### Table of band gap, density and lattice parameter a for crystals of space group R3m that contain nitrogen

This table gives band gap, density and lattice parameter a for 7 crystals of space group R3m that contain nitrogen. Calculations done in CP2K at the PBE+D3(BJ) level.

| crystal | band gap (eV) | density (g/cm³) | a (Å) |
|---|---|---|---|
| ZnGeN2 | 0.000 | 5.822 | 3.21 |
| AlGaIn2N4 | 0.280 | 5.906 | 3.35 |
| Ga2PN | 0.000 | 4.843 | 3.53 |
| CaSnNCl | 1.552 | 4.200 | 3.56 |
| SrSnNCl | 1.559 | 4.688 | 3.72 |
| Hg2NF | 0.000 | 9.108 | 3.81 |
| BaSnNCl | 1.518 | 5.083 | 3.89 |

One element changes down a group: CaSnNCl 1.552 eV, SrSnNCl 1.559 eV, BaSnNCl 1.518 eV. Band gap does not rise or fall steadily. Where the density is higher, the band gap is mostly smaller. Compare AlGaIn2N4 and Ga2PN. AlGaIn2N4 has the higher density, 5.906 g/cm³ against 4.843 g/cm³. But its band gap is larger, 0.280 eV against 0.000 eV. Of these crystals, 3 contain chlorine. Their band gaps average 1.543 eV, against 0.070 eV for the others.